Results for point defects in crystals that contain mercury, distance to the site's neighbours and change in volume per atom

Below are 15 point defects in crystals that contain mercury with their distance to the site's neighbours and change in volume per atom. The values were calculated with PET-MAD-S 1.6, using UPET 0.3.1.

```json
[
  {"crystal": "LiHg3", "crystal structure": "P6_3/mmc", "defect": "Cu-doped, +1.2% biaxial strain in the (0001) plane, cell of 24 atoms", "mean distance to neighbours (Å)": 3.07, "change in volume (%)": -2.03},
  {"crystal": "Cu2HgGeS4", "crystal structure": "I-42m", "defect": "10% Cd", "mean distance to neighbours (Å)": 2.53, "change in volume (%)": 1.98},
  {"crystal": "HgZnTe2", "crystal structure": "R3m", "defect": "25% In", "mean distance to neighbours (Å)": 2.88, "change in volume (%)": 1.40},
  {"crystal": "CdHgTeSe", "crystal structure": "P3m1", "defect": "Cu-doped, cell of 36 atoms", "mean distance to neighbours (Å)": 2.52, "change in volume (%)": -1.98},
  {"crystal": "ZnHg2Te2Se", "crystal structure": "I-4m2", "defect": "10% P", "mean distance to neighbours (Å)": 2.40, "change in volume (%)": -2.45},
  {"crystal": "LaHg", "crystal structure": "P4/mmm", "defect": "25% Cd, +3% biaxial strain in the (001) plane", "mean distance to neighbours (Å)": 3.61, "change in volume (%)": 0.52},
  {"crystal": "HgP2", "crystal structure": "P6_3/mmc", "defect": "25% Ag", "mean distance to neighbours (Å)": 3.09, "change in volume (%)": -5.70},
  {"crystal": "Ag5HgSn2", "crystal structure": "Pm", "defect": "In-doped, cell of 32 atoms", "mean distance to neighbours (Å)": 3.03, "change in volume (%)": -0.41},
  {"crystal": "ZnHgTeSe", "crystal structure": "R3m", "defect": "14.3% Au", "mean distance to neighbours (Å)": 2.67, "change in volume (%)": -1.36},
  {"crystal": "CuAgHgSnS4", "crystal structure": "I-4", "defect": "Bi-doped, cell of 32 atoms", "mean distance to neighbours (Å)": 2.66, "change in volume (%)": 1.58},
  {"crystal": "Ga2HgTe4", "crystal structure": "I-4", "defect": "Cd-doped, cell of 35 atoms", "mean distance to neighbours (Å)": 2.81, "change in volume (%)": 0.84},
  {"crystal": "CdHgTeS", "crystal structure": "Pmm2", "defect": "As-doped, cell of 32 atoms", "mean distance to neighbours (Å)": 2.56, "change in volume (%)": -1.48},
  {"crystal": "In2HgSe4", "crystal structure": "I-4", "defect": "Au-doped, cell of 35 atoms", "mean distance to neighbours (Å)": 2.61, "change in volume (%)": -1.01},
  {"crystal": "ZnHg3Te4", "crystal structure": "P-43m", "defect": "Sb-doped, cell of 32 atoms", "mean distance to neighbours (Å)": 2.69, "change in volume (%)": -0.16},
  {"crystal": "In2Hg5Te8", "crystal structure": "I-4m2", "defect": "Ag-doped, cell of 30 atoms", "mean distance to neighbours (Å)": 2.76, "change in volume (%)": -0.85}
]
```

Of the crystals in the table, Cu2HgGeS4 with 10% Cd has the largest change in volume per atom, 1.98 %, and HgP2 with 25% Ag the smallest change in volume per atom, -5.70 %. Sorting by distance to the site's neighbours does not sort the change in volume per atom in any recognizable way.

Split the table by whether the crystals contain sulfur: the 3 that do average 0.69 % in change in volume per atom, the others -1.10 %. The distance to the site's neighbours of Cu2HgGeS4 with 10% Cd is 2.53 Å, that of Cu-doped CdHgTeSe 2.52 Å, almost equal. Their changes in volume per atom differ clearly, 1.98 % against -1.98 %.